The table lists gap between filled and empty levels, substitution energy and maximum atomic spin moment for 6 point defects in crystals that contain silicon, calculated with PBEsol in Quantum ESPRESSO.

| crystal | crystal structure | defect | gap between filled and empty levels (eV) | substitution energy (eV) | max. spin moment of an atom (μB) |
|---|---|---|---|---|---|
| Si3N4 | I-43d | Al-doped, cell of 28 atoms | 0.000 | 1.2 | 0.1 |
| Mg2SiSnN4 | I-4 | Cu-doped, cell of 32 atoms | 0.000 | 3.6 | 0.5 |
| Mg2TiSiO6 | R3 | B-doped, cell of 40 atoms | 0.000 | 3.8 | 0.1 |
| TiSi5N8 | Pm | C-doped, cell of 28 atoms | 0.219 | 4.1 | 0.3 |
| SiO2 | P6_322 | Br-doped, cell of 36 atoms | 0.666 | 5.4 | 0.1 |
| Si2N2O | Cmc2_1 | P-doped, cell of 30 atoms | 0.919 | 6.6 | 0.3 |

There is a general tendency for a larger gap between filled and empty levels to go with a higher substitution energy.